Each row is one of 13 films with (001) faces. The surface energy, work function and density of states near the Fermi level come from calculations with PBE. The program was VASP.

```
crystal	crystal structure	film	surface energy (J/m²)	work function (eV)	DOS within 0.2 eV of the Fermi level (states/eV per atom)
Nb5Sb4(001)	I4/m	3.6 Å	1.43	4.2	0.895
Al2Ga(001)	C2/m	18.8 Å	0.68	4.1	0.455
IrSi(001)	Pnma	6.3 Å	2.07	4.8	0.388
Zn2Cu3(001)	Immm	6.7 Å	1.45	4.3	0.283
RhRu3(001)	Cmcm	8.6 Å	2.45	5.1	1.209
MoP4(001)	C2/c	11.0 Å	0.95	4.9	0.323
NiSb2(001)	Pnnm	5.8 Å	0.86	4.5	0.563
PdSi(001)	Pnma	9.3 Å	1.51	4.7	0.465
TiTa2Si6(001)	C222	6.6 Å	2.36	4.1	0.975
AuSn4(001)	Ccce	9.8 Å	0.42	4.3	0.472
Fe4B3(001)	C2/c	11.2 Å	3.31	4.5	0.639
HfSi(001)	Pnma	5.2 Å	2.30	4.2	0.927
Mo2C(001)	Pbcn	5.2 Å	2.81	4.1	0.687
```

The work function says little about the density of states near the Fermi level here. The two do not follow each other in any clear way.